Table of mean nearest-neighbour distance, minimum direct gap and effective hole mass for crystals of two elements

For 9 crystals of two elements, the mean nearest-neighbour distance, minimum direct gap and effective hole mass were calculated with PBE+D3 in VASP and collected in the table below.

| crystal | structure | mean nearest-neighbour distance (Å) | minimum direct gap (eV) | hole mass (mₑ) |
|---|---|---|---|---|
| SiSe2 | Ibam | 2.30 | 1.932 | 1.353 |
| GaP | zinc blende | 2.37 | 1.736 | 0.207 |
| Li3P | P6_3/mmc | 2.43 | 2.108 | 0.677 |
| CdS | P6_3mc | 2.54 | 1.133 | 0.314 |
| CdSe | wurtzite | 2.65 | 0.624 | 0.187 |
| Na2S | antifluorite | 2.79 | 2.620 | 0.988 |
| Na3P | P6_3/mmc | 2.85 | 0.551 | 0.278 |
| Na2Se | antifluorite | 2.92 | 2.147 | 0.763 |
| SrS | rock salt | 3.01 | 2.927 | 0.525 |

The effective hole mass ranged from 0.187 mₑ for CdSe to 1.353 mₑ for SiSe2. In most pairs of crystals, the one with the larger effective hole mass also had the larger minimum direct gap. SiSe2 and SrS did not fit this. The effective hole mass of SiSe2 was larger (1.353 mₑ against 0.525 mₑ), but its minimum direct gap, 1.932 eV, was smaller than the 2.927 eV of SrS.